Computed band gaps across crystals that contain aluminium

What follows is a table of band gaps for 8 crystals that contain aluminium, computed with optB88-vdW in SIESTA. Structures came from an earlier relaxation with PBE+D3(BJ). Unlike the other columns, the mean atomic mass follows from the formula alone.

```
crystal    structure  mean atomic mass (u)  band gap (eV)
Al2HgSiO6      P-3m1                  37.9            0.3
AlBiO3           R-3                  56.8            2.8
Al2B4PN5        P3m1                  16.5            0.0
AlB3PN3         P3m1                  16.6            0.9
AlB7N8          Cmm2                  13.4            3.6
AlB5N6         P-6m2                  13.8            2.6
AlBP2          P-3m1                  24.9            0.0
Al2CdSiO6      P-3m1                  29.0            0.4
```

In this table, mean atomic mass and band gap don't appear to be related in any clear way.